## Calculated volume per atom, c-axis thermal expansion coefficient at 300 K and entropy at 298 K of crystals of space group P4/mmm

Listed here are 16 crystals of space group P4/mmm with their volume per atom, c-axis thermal expansion coefficient at 300 K and entropy at 298 K. I obtained every value from PET-OMAD-S calculations run in UPET.

| crystal | volume per atom (Å³) | c-axis thermal expansion coefficient at 300 K (×10⁻⁶/K) | entropy at 298 K (J/(K·mol of atoms)) |
|---|---|---|---|
| Zr2CN | 12.2 | 6.0 | 17 |
| ZrTaC2 | 11.7 | 5.6 | 19 |
| HfNbC2 | 11.6 | 5.8 | 19 |
| Hf3TiN4 | 10.9 | 5.9 | 21 |
| NbWSi4 | 13.9 | 7.9 | 23 |
| Ta3NbC4 | 11.0 | 6.8 | 23 |
| NbMo3 | 15.8 | 5.4 | 29 |
| Al3Cu | 14.6 | −11.4 | 29 |
| Al3Ag | 16.1 | 15.9 | 31 |
| VPt | 13.8 | 9.4 | 31 |
| TaNbMo2 | 16.3 | 6.7 | 32 |
| TaW2Mo | 16.0 | 6.0 | 33 |
| TaRh | 15.4 | 10.2 | 37 |
| TaPd | 15.7 | 7.5 | 37 |
| TaPt | 15.9 | −3.0 | 38 |
| Hg2Pd | 21.6 | −0.3 | 50 |

Sorting by entropy at 298 K does not bring the c-axis thermal expansion coefficient at 300 K into any clear order. The c-axis thermal expansion coefficient at 300 K ranges from -11.4 ×10⁻⁶/K for Al3Cu to 15.9 ×10⁻⁶/K for Al3Ag.